Density, formation energy and volume per atom calculated for crystals of space group Cmmm that contain oxygen

For 9 crystals of space group Cmmm that contain oxygen, the density, formation energy and volume per atom were computed at the PBEsol level with VASP. The results are collected in the table. No calculation is required for the mean atomic mass, which is determined by the formula.

```
crystal	density (g/cm³)	formation energy (eV/atom)	mean atomic mass (u)	volume per atom (Å³)
VPO4	4.7	-2.143	24	8.6
Sc3AlFe2O9	4.8	-2.313	28	9.6
VRuO4	6.0	-1.799	36	9.9
CrSnO4	6.0	-1.798	39	10.8
BaCa2Ti3O9	4.7	-3.210	34	11.8
BaPt3O6	10.5	-0.994	82	12.9
BaCuO2	6.5	-1.664	58	14.9
NbSO	5.1	-1.744	47	15.2
TaAsSe2O2	7.2	-1.034	74	17.2
```

- Crystals with a higher mean atomic mass tend to have a higher density as well.
- Against this trend, the density of NbSO (5.1 g/cm³) is lower than that of VRuO4 (6.0 g/cm³), even though the mean atomic mass of NbSO (47 u) is higher than that of VRuO4 (36 u).
- Heavier atoms are found in NbSO than in VRuO4, yet NbSO has the lower density. The reason lies in the volume per atom, which is 15.2 Å³ for NbSO and 9.9 Å³ for VRuO4. As density equals mean atomic mass over volume per atom, the larger volume of NbSO decides the comparison.
- Averaged over the 3 crystals that contain barium, the density is 7.2 g/cm³. For the other crystals the average is 5.6 g/cm³.